Calculated formation energy, elastic constant C12 and mean nearest-neighbour distance for crystals of space group P3m1

The table below lists the formation energy, elastic constant C12 and mean nearest-neighbour distance of 15 crystals of space group P3m1, all calculated with PET-MAD-S 1.6 in UPET.

| crystal | formation energy (eV/atom) | C12 (GPa) | mean nearest-neighbour distance (Å) |
|---|---|---|---|
| Ta3WC2 | -0.5556 | 158.0 | 2.1659 |
| B3P2N | -0.3214 | 145.5 | 1.7733 |
| MgSiN2 | -1.0304 | 99.2 | 1.7790 |
| Zr4Ge3Sn | -0.0853 | 98.2 | 2.7018 |
| HfTiPC | -1.0088 | 73.5 | 2.3131 |
| NbSi3Ge2C2 | 0.3011 | 70.0 | 2.0529 |
| Al3P2N | -0.7116 | 55.4 | 2.1299 |
| Zn4SeS3 | -0.9754 | 53.4 | 2.3471 |
| Zn2Cd2SeS3 | -0.8718 | 48.0 | 2.4010 |
| Zn4TeSeS2 | -0.8225 | 44.6 | 2.3941 |
| ZnHgSe2 | -0.5315 | 39.7 | 2.5314 |
| AlIn2Sb2P | -0.2220 | 34.0 | 2.6457 |
| Cd2HgTe2Se | -0.5020 | 31.8 | 2.7493 |
| Zn2HgTe2Se | -0.4780 | 30.6 | 2.6197 |
| Al2InBi3 | -0.0197 | 27.3 | 2.7811 |

Of the crystals in the table, Ta3WC2 has the highest elastic constant C12, at 158.0 GPa, and Al2InBi3 has the lowest elastic constant C12, at 27.3 GPa. As a rule of thumb for this table, the elastic constant C12 is lower in crystals whose mean nearest-neighbour distance is larger. The tendency does not hold everywhere. Compare Zr4Ge3Sn and Zn4TeSeS2: the mean nearest-neighbour distance is 2.7018 Å for Zr4Ge3Sn and 2.3941 Å for Zn4TeSeS2, while the elastic constant C12 is 98.2 GPa for Zr4Ge3Sn and 44.6 GPa for Zn4TeSeS2, so the elastic constant C12 of Zr4Ge3Sn is higher.